**Calculated densities of states near the Fermi level for crystals that contain silicon**

For 11 crystals that contain silicon, densities of states near the Fermi level were computed using PBE+rVV10L in VASP 6.6.1, and the results are collected below. All calculations start from structures relaxed with PBEsol. The mean atomic mass is not a calculated result. It follows directly from the formula.

```
crystal             mean atomic mass (u)  DOS within 0.2 eV of the Fermi level (states/eV per atom)
NiPtSi2 (Pmc2_1)                   77.49                                                      0.231
Pt4Si3Ge (Pm)                     117.15                                                      0.231
Pd2SiGe (P2_1)                     78.39                                                      0.295
Ni2PdIrSi2Ge2 (Pm)                 77.18                                                      0.300
VWSi4 (Cmmm)                       57.85                                                      0.326
ZrTiSi4 (F222)                     41.91                                                      0.350
TiPdSi2 (Pmn2_1)                   52.61                                                      0.410
CoNiSiGe (P2_1)                    54.59                                                      0.439
YNi2Si2 (I4/mmm)                   52.49                                                      0.610
ZrVSi2 (Pmc2_1)                    49.58                                                      0.641
HfCoNiSi2 (I-4m2)                  70.46                                                      0.746
```

The 4 crystals that contain germanium have a mean density of states near the Fermi level of 0.316 states/eV per atom. The others average 0.473 states/eV per atom. The mean atomic mass mostly runs against the density of states near the Fermi level here, with some exceptions. Not every pair fits. HfCoNiSi2 has 0.746 states/eV per atom for the density of states near the Fermi level and ZrTiSi4 has 0.350 states/eV per atom, but the mean atomic mass of HfCoNiSi2 (70.46 u) is higher than that of ZrTiSi4 (41.91 u).